The rows hold 10 point defects in crystals that contain oxygen. Their substitution energy and distance to the site's neighbours are calculated values, obtained with MACE-MPA-0 in MACE.

| crystal | crystal structure | defect | substitution energy (eV) | mean distance to neighbours (Å) |
|---|---|---|---|---|
| YBi2BrO4 | P4/mmm | S-doped, cell of 32 atoms | 2.19 | 3.67 |
| In2O3 | R-3c | Be-doped, cell of 30 atoms | 0.47 | 2.31 |
| PbTiO3 | P4mm | Bi-doped, cell of 30 atoms | 0.65 | 2.29 |
| MgZn5O6 | Cm | Sn-doped, cell of 36 atoms | 1.69 | 2.24 |
| ZrO2 | P2_1/c | Ti-doped, cell of 24 atoms | 1.40 | 2.14 |
| KNbO3 | Amm2 | Ta-doped, cell of 40 atoms | -1.03 | 2.04 |
| AlGaO3 | – | Sn-doped, sheet, cell of 35 atoms | 2.88 | 2.02 |
| Mg4ZnO5 | R-3m | Al-doped, cell of 40 atoms | -1.26 | 2.00 |
| MgZnO2 | P3m1 | Ga-doped, cell of 32 atoms | -0.15 | 1.91 |
| CaLaAlO4 | I4mm | Ge-doped, cell of 35 atoms | 4.52 | 1.89 |

Here the distance to the site's neighbours of a crystal does not help to predict its substitution energy. Sn-doped AlGaO3 and Al-doped Mg4ZnO5 have nearly the same distance to the site's neighbours, 2.02 Å and 2.00 Å. Their substitution energy differs clearly, 2.88 eV against -1.26 eV.